**Effective electron mass, band gap and effective hole mass of crystals of three elements, calculated values**

For 7 crystals of three elements, we calculated the effective electron mass, band gap and effective hole mass with r2SCAN, using VASP 6.6.1. The results are given below. Structural relaxation had been carried out with LDA before the present calculations. The column of mean atomic mass is determined by the formula, not by the calculations.

| crystal | electron mass (mₑ) | band gap (eV) | hole mass (mₑ) | mean atomic mass (u) |
|---|---|---|---|---|
| GaIn2Sb3 (Imm2) | 0.02 | 0.30 | 0.1 | 110.77 |
| Li2SO (P6_3mc) | 0.57 | 0.31 | 1.1 | 15.48 |
| BaSnS2 (P2_1/c) | 0.74 | 2.00 | 0.4 | 80.04 |
| HfGe5N8 (I-4) | 0.25 | 2.16 | 1.1 | 46.69 |
| ScGaO3 (P6_3/mmc) | 0.40 | 3.70 | 1.1 | 32.54 |
| SiTe2O6 (P2_1/c) | 0.91 | 3.97 | 1.5 | 42.14 |
| MgGeO3 (R-3) | 0.36 | 4.98 | 2.0 | 28.99 |

Crystals with a larger effective hole mass tend to have a larger band gap as well. The trend does not hold for Li2SO and BaSnS2. Although the effective hole mass of Li2SO is larger (1.1 mₑ compared with 0.4 mₑ), its band gap is smaller, at 0.31 eV against 2.00 eV.